Calculated mean nearest-neighbour distance, density and formation energy for crystals that contain magnesium

Here we turn to 18 crystals that contain magnesium. Their mean nearest-neighbour distance, density and formation energy, as calculated with MACE-MPA-0 in MACE, are listed in the table that follows. The column for the mean atomic mass requires no calculation, as it is given by the formula of each crystal.

```
crystal        structure  mean nearest-neighbour distance (Å)  density (g/cm³)  mean atomic mass (u)  formation energy (eV/atom)
MgCuPb2O4         P4/mmm                                2.072             7.07                    71                     -1.0752
MgGe2TeO6          Fm-3m                                2.098             5.37                    39                     -1.2803
BaSrCaMgSi2O8       P3m1                                1.853             4.25                    34                     -3.1238
YMgTl              P-62m                                3.040             6.81                   106                     -0.3501
MgZn2Hg2O5          C2/m                                2.150             8.63                    64                     -1.1523
Mg2HfSnO6             R3                                2.056             6.24                    44                     -2.7582
MgTiO3               R3m                                1.880             3.29                    24                     -2.7907
Mg4HfSnO8           P2/m                                2.058             5.33                    37                     -2.7582
Sr4MgTi3O10        I-4m2                                2.133             4.57                    38                     -2.9152
MgZn2O3             P31m                                1.995             4.57                    34                     -1.9741
Mg3Zn2S5            Immm                                2.563             3.50                    36                     -1.0503
RbYMg4As4           P2/m                                2.744             3.80                    57                     -0.7492
MgCuO2             P-6m2                                2.030             4.45                    30                     -1.6792
NaMgBO3             C2/c                                1.699             2.83                    18                     -2.5453
Mg3Cd3SeS5          P31m                                2.516             3.54                    54                     -1.0157
Mg2MnS3            I-4m2                                2.449             2.43                    33                     -1.1419
MgSnAs2             Ima2                                2.590             3.43                    73                      0.1169
MgZn7S8             P3m1                                2.364             3.72                    46                     -0.8850
```

The table suggests that the mean nearest-neighbour distance generally follows the formation energy: crystals whose formation energy is higher mostly have a mean nearest-neighbour distance that is larger too. MgZn2O3 is one case that doesn't fit. Its formation energy of -1.9741 eV/atom is higher than the -2.9152 eV/atom of Sr4MgTi3O10. Its mean nearest-neighbour distance of 1.995 Å is smaller than the 2.133 Å of Sr4MgTi3O10.